Computed Fermi velocity and mean nearest-neighbour distance for a set of crystals with the zinc-blende structure

The table lists the Fermi velocity and mean nearest-neighbour distance of 9 crystals with the zinc-blende structure, all calculated with AM05 in VASP.

| crystal | mean Fermi velocity (×10⁵ m/s) | mean nearest-neighbour distance (Å) |
|---|---|---|
| PtSi | 9.57 | 2.325 |
| InGe | 6.88 | 2.659 |
| CuSe | 5.41 | 2.345 |
| GePb | 8.03 | 2.756 |
| TaC | 6.98 | 2.073 |
| MoC | 3.95 | 2.007 |
| NbN | 3.72 | 2.055 |
| MnN | 1.39 | 1.824 |
| RhGe | 8.43 | 2.355 |

The largest mean nearest-neighbour distance belongs to GePb (2.756 Å), the smallest mean nearest-neighbour distance to MnN (1.824 Å). Crystals with a larger mean nearest-neighbour distance mostly have a higher Fermi velocity as well. InGe and PtSi go against the tendency. With 2.659 Å against 2.325 Å, the mean nearest-neighbour distance of InGe is larger, while its Fermi velocity, 6.88 ×10⁵ m/s, is lower than that of PtSi, 9.57 ×10⁵ m/s. With almost equal mean nearest-neighbour distances (2.325 Å and 2.345 Å), PtSi and CuSe still differ clearly in Fermi velocity, at 9.57 ×10⁵ m/s and 5.41 ×10⁵ m/s.